Mean nearest-neighbour distance, formation energy and minimum direct gap of crystals of four elements

Below are mean nearest-neighbour distance, formation energy and minimum direct gap for 11 crystals of four elements. These are calculated values, obtained with r2SCAN in VASP. The mean atomic mass needs no calculation. It is fixed by the formula.

<table>
<tr><th>crystal</th><th>structure</th><th>mean atomic mass (u)</th><th>mean nearest-neighbour distance (Å)</th><th>formation energy (eV/atom)</th><th>minimum direct gap (eV)</th></tr>
<tr><td>Cu2HgSiTe4</td><td>Pmn2_1</td><td>108.27</td><td>2.59</td><td>-0.148</td><td>0.406</td></tr>
<tr><td>Rb2NaScF6</td><td>Fm-3m</td><td>35.29</td><td>2.25</td><td>-3.609</td><td>7.765</td></tr>
<tr><td>KSn2BiO6</td><td>Fm-3m</td><td>58.15</td><td>2.19</td><td>-1.583</td><td>1.673</td></tr>
<tr><td>MgZn2CdS4</td><td>P3m1</td><td>49.46</td><td>2.39</td><td>-1.077</td><td>2.187</td></tr>
<tr><td>InAgSn2O6</td><td>I-42m</td><td>55.61</td><td>2.11</td><td>-1.430</td><td>0.715</td></tr>
<tr><td>ScTaSn2O6</td><td>Fm-3m</td><td>55.93</td><td>2.17</td><td>-2.422</td><td>2.220</td></tr>
<tr><td>Hf2InAgO6</td><td>I-42m</td><td>67.57</td><td>2.14</td><td>-2.655</td><td>1.678</td></tr>
<tr><td>CdAg2GeS4</td><td>Pmn2_1</td><td>66.13</td><td>2.34</td><td>-0.448</td><td>1.055</td></tr>
<tr><td>SrZr2PbO6</td><td>Pmm2</td><td>57.33</td><td>2.16</td><td>-3.181</td><td>3.887</td></tr>
<tr><td>MgSnTeSe</td><td>P3m1</td><td>87.40</td><td>2.73</td><td>-0.646</td><td>0.553</td></tr>
<tr><td>ZnPbTeS</td><td>R3m</td><td>108.06</td><td>2.65</td><td>-0.478</td><td>1.592</td></tr>
</table>

The largest minimum direct gap is found for Rb2NaScF6, with 7.765 eV. The smallest is found for Cu2HgSiTe4, with 0.406 eV. Crystals with a larger minimum direct gap mostly have a lower formation energy. An exception: MgZn2CdS4 has a larger minimum direct gap than KSn2BiO6 (2.187 eV against 1.673 eV), yet its formation energy of -1.077 eV/atom is higher than the -1.583 eV/atom of KSn2BiO6. CdAg2GeS4 and MgSnTeSe also break the trend. The minimum direct gap is larger for CdAg2GeS4: 1.055 eV against 0.553 eV. The formation energy of CdAg2GeS4 is nevertheless higher than that of MgSnTeSe, at -0.448 eV/atom against -0.646 eV/atom.